# Calculation results for crystals with the zinc-blende structure, heat capacity at 300 K, volume per atom and entropy at 298 K

Calculations with PBEsol in VASP 6.6.1 gave the heat capacity at 300 K, volume per atom and entropy at 298 K of 13 crystals with the zinc-blende structure. These values are collected in the table.

| crystal | isobaric heat capacity at 300 K (J/(K·mol of atoms)) | volume per atom (Å³) | entropy at 298 K (J/(K·mol of atoms)) |
|---|---|---|---|
| InSb | 24.2 | 34.67 | 44.5 |
| LiI | 23.4 | 31.74 | 41.1 |
| GeSn | 23.8 | 28.81 | 38.6 |
| GaSb | 23.9 | 28.56 | 38.7 |
| InAs | 23.9 | 28.25 | 39.2 |
| CuI | 24.7 | 26.25 | 44.4 |
| HgS | 23.5 | 25.53 | 43.8 |
| BaO | 22.8 | 25.14 | 34.2 |
| GaAs | 23.3 | 22.68 | 33.0 |
| CuBr | 24.4 | 21.84 | 44.1 |
| SiGe | 21.6 | 21.24 | 25.6 |
| BAs | 17.2 | 13.63 | 15.8 |
| MgO | 18.3 | 11.94 | 15.0 |

The volume per atom is largest for InSb and smallest for MgO. The values are 34.67 Å³ and 11.94 Å³. In most pairs of crystals, the one with the higher entropy at 298 K also has the larger volume per atom. CuBr and GeSn break the tendency. With 44.1 J/(K·mol of atoms), the entropy at 298 K of CuBr is higher than the 38.6 J/(K·mol of atoms) of GeSn. Its volume per atom, 21.84 Å³, is smaller than the 28.81 Å³ of GeSn. InSb and CuBr have nearly the same entropy at 298 K, 44.5 J/(K·mol of atoms) and 44.1 J/(K·mol of atoms). Their volume per atom differs clearly, 34.67 Å³ against 21.84 Å³.